Volume per atom, band gap and maximum zone-centre phonon frequency without LO shift across crystals of space group Cm that contain sulfur

The table below lists the volume per atom, band gap and maximum zone-centre phonon frequency without LO shift of 8 crystals of space group Cm that contain sulfur, calculated with PBE in VASP. Volumes calculated with PBE tend to be a little larger than measured ones, which makes the densities a little too low.

\begin{tabular}{lrrr}
\hline
crystal & volume per atom (Å³) & band gap (eV) & max. phonon at Γ, no LO shift (cm⁻¹) \\
\hline
Cd3HgSe2S2 & 28.155 & 0.30 & 257.4 \\
SnPb2SeS2 & 27.497 & 0.40 & 223.6 \\
ZnCdHgS3 & 24.219 & 0.64 & 295.0 \\
Zn4TeS3 & 22.385 & 0.81 & 292.6 \\
CuAg2TeS3Cl & 23.891 & 1.01 & 332.6 \\
Na4GeCS6 & 24.339 & 1.29 & 930.8 \\
Zn3CdSeS3 & 22.451 & 1.44 & 306.5 \\
La4S5O & 25.757 & 2.16 & 432.4 \\
\hline
\end{tabular}

The band gap mostly rises along with the maximum zone-centre phonon frequency without LO shift. Cd3HgSe2S2 does not fit this tendency. Its maximum zone-centre phonon frequency without LO shift is higher than that of SnPb2SeS2 (257.4 cm⁻¹ against 223.6 cm⁻¹), yet its band gap is smaller (0.30 eV against 0.40 eV). Looking at the band gap, Cd3HgSe2S2 is at the low end of the table with 0.30 eV and La4S5O at the high end with 2.16 eV.